Using PBEsol as implemented in VASP, we computed the change in volume per atom and distance to the site's neighbours of 9 point defects in crystals that contain tungsten. The table below summarizes these values.

\begin{tabular}{lrrrr}
\hline
crystal & crystal structure & defect & change in volume (\%) & mean distance to neighbours (Å) \\
\hline
WSn3O8 & Pmmm & 11.1\% Ga & -2.67 & 2.02 \\
PtWMo2 & Amm2 & Nb-doped, cell of 32 atoms & 0.46 & 2.82 \\
Ir3W & P6\_3/mmc & 25\% Ta & 0.54 & 2.74 \\
W & bcc & 6.25\% Nb & 0.68 & 2.75 \\
HfWC & P3m1 & F-doped, cell of 27 atoms & 1.27 & 2.36 \\
W3Mo & Cmmm & 8.33\% Zr & 1.58 & 2.78 \\
WMo3N4 & P-3m1 & 8.33\% Bi & 3.92 & 2.39 \\
TaWCN & Pmm2 & 25\% Si & 6.14 & 2.35 \\
NiWSi & Amm2 & 25\% Au & 6.17 & 2.44 \\
\hline
\end{tabular}

Within this table, the change in volume per atom and the distance to the site's neighbours show no clear relation to each other. Of all the entries, Nb-doped PtWMo2 reaches the largest distance to the site's neighbours, 2.82 Å, whereas WSn3O8 with 11.1% Ga shows the smallest, 2.02 Å.